For 11 crystals that contain phosphorus we calculated minimum direct gap and elastic constant C33 with rev-vdW-DF2, using CP2K, and collected the results in the table. These results do not show that each crystal can be made. Some of them exist only on paper.

```
crystal   structure  minimum direct gap (eV)  C33 (GPa)
In2BP3        I-4m2                     0.27      145.5
K2Sn2SbP       P3m1                     0.31       34.8
K2Pb2SbP       P3m1                     0.42       25.9
KSnP         P6_3mc                     0.73       42.7
Sr2ZnP2      I4/mmm                     0.82       94.2
Ag2PbPI        P3m1                     0.84       54.5
SrP2C          R-3m                     0.93       58.1
Al3AsP2       I-4m2                     1.91      117.6
Al5As3P2        R3m                     2.05      148.5
AlP        wurtzite                     2.42      174.7
BP         wurtzite                     2.82      451.2
```

BP tops the table in elastic constant C33 with 451.2 GPa, while K2Pb2SbP comes last with 25.9 GPa. In most pairs, the crystal with the higher elastic constant C33 also has the larger minimum direct gap. The tendency does not hold for In2BP3 and Ag2PbPI. The elastic constant C33 of In2BP3 is higher, at 145.5 GPa against 54.5 GPa, but its minimum direct gap is smaller: 0.27 eV against 0.84 eV. Averaged over the 3 crystals that contain potassium, the elastic constant C33 is 34.5 GPa, against 155.5 GPa for the rest.